Volume per atom, density and formation energy of crystals that contain gallium

The table below lists the volume per atom, density and formation energy of 13 crystals that contain gallium, as calculated with PET-MAD-S 1.6 in UPET 0.3.1. The mean atomic mass given in the table is derived from the composition rather than from the calculations.

| crystal | volume per atom (Å³) | density (g/cm³) | formation energy (eV/atom) | mean atomic mass (u) |
|---|---|---|---|---|
| GaAu (Pnma) | 17.79 | 12.444 | −0.209 | 133.3 |
| Ga2In4Sb3P3 (P3m1) | 28.24 | 5.178 | −0.207 | 88.1 |
| NaGaTe2 (I4/mcm) | 28.98 | 4.984 | −0.738 | 87.0 |
| GaIn6As5P2 (R3m) | 26.85 | 5.279 | −0.374 | 85.4 |
| Ga2SbAs (Ima2) | 25.81 | 5.406 | −0.313 | 84.0 |
| GaW4S8 (F-43m) | 17.73 | 7.646 | −0.823 | 81.7 |
| Ga2InAs3 (Pm) | 24.66 | 5.377 | −0.402 | 79.8 |
| GaIn2SbN2 (P3m1) | 19.04 | 6.527 | −0.116 | 74.9 |
| AlGa2BAs4 (Pm) | 20.27 | 4.883 | −0.292 | 59.6 |
| GaB3As4 (P-43m) | 15.81 | 5.276 | −0.023 | 50.2 |
| Al3GaInP5 (Imm2) | 21.44 | 3.256 | −0.609 | 42.0 |
| Ga2BP3 (Imm2) | 16.98 | 3.964 | −0.379 | 40.5 |
| Al3GaIn2N6 (Cm) | 12.14 | 5.293 | −0.914 | 38.7 |

- A higher mean atomic mass is usually accompanied by a larger volume per atom in this table.
- Not every pair follows the trend. GaAu, whose mean atomic mass is higher than that of Ga2SbAs (133.3 u versus 84.0 u), has a volume per atom of 17.79 Å³, which is smaller than the 25.81 Å³ found for Ga2SbAs.
- Similarly, whereas GaW4S8 has a higher mean atomic mass than Al3GaInP5 (81.7 u and 42.0 u respectively), the volume per atom of GaW4S8 is smaller than that of Al3GaInP5, with values of 17.73 Å³ and 21.44 Å³.
- The extremes of the volume per atom in this set are NaGaTe2, at 28.98 Å³, and Al3GaIn2N6, at 12.14 Å³, the former being the largest and the latter the smallest.
- Splitting the table into the 3 crystals that contain boron and the remainder gives mean volumes per atom of 17.69 Å³ and 22.27 Å³, respectively.